This table holds calculated density and minimum direct gap for 6 crystals that contain tellurium. The calculations used WC as implemented in SIESTA 5.4.2.

```
crystal        structure  density (g/cm³)  minimum direct gap (eV)
Pb3Te2Se          I4/mmm              8.2                      0.4
ZnCd4Te4Se           R3m              5.8                      0.5
VCu3Te4            P-43m              6.4                      0.9
Na2YTe2F            Cmmm              4.1                      1.2
MgPbTeSe            P3m1              5.3                      1.4
Li2Te       antifluorite              3.4                      3.1
```

A higher density mostly goes with a smaller minimum direct gap in this table. VCu3Te4 has a higher density than ZnCd4Te4Se (6.4 g/cm³ against 5.8 g/cm³). Its minimum direct gap is nevertheless larger: 0.9 eV against 0.5 eV. Li2Te sits at the bottom in density with 3.4 g/cm³. Pb3Te2Se sits at the top with 8.2 g/cm³.